## Calculated volume per atom and density of crystals of space group P-3m1 that contain sulfur

This table covers 19 crystals of space group P-3m1 that contain sulfur. The columns give volume per atom and density, calculated with rVV10 in the unnamed plane-wave code. The mean atomic mass is not a calculated result. It follows from the formula.

```
crystal     volume per atom (Å³)  mean atomic mass (u)  density (g/cm³)
HfSn3S8                     23.5                    66            4.656
TaSnSe2S2                   23.2                    87            6.229
Ti3Se2S4                    20.6                    48            3.849
Ga2GeBi2S7                  22.7                    71            5.200
ZrHf3S8                     22.8                    74            5.361
Hf3Se2S4                    23.7                    91            6.394
HfTiS4                      21.2                    59            4.627
Ta3NbS8                     20.0                    74            6.176
ZrWSe3S                     22.9                    91            6.585
ZrHfS4                      22.9                    66            4.805
Hf3TiS8                     22.0                    70            5.289
ZrSnS4                      23.3                    56            4.011
Zr3Se2S4                    24.0                    62            4.297
MoSeS                       19.9                    69            5.761
Pt3Se2S4                    20.1                    97            8.009
Nb3SnS8                     21.6                    54            4.180
Hf3SnS8                     23.0                    76            5.484
Hf3VS8                      21.6                    70            5.404
WSn4S10                     22.6                    65            4.799
```

The volume per atom is largest for Zr3Se2S4 (24.0 Å³) and smallest for MoSeS (19.9 Å³). The density varies without clear relation to the volume per atom. The density follows from two numbers: the mean atomic mass and the volume per atom. Divide the first, in u, by the second, in Å³. Multiply by 1.6605. The result is in g/cm³. The crystals that contain zirconium number 5. Their volume per atom is 23.2 Å³ on average, against 21.8 Å³ for the others. Limitation: the calculations do not establish that each crystal can be made. Some are purely hypothetical.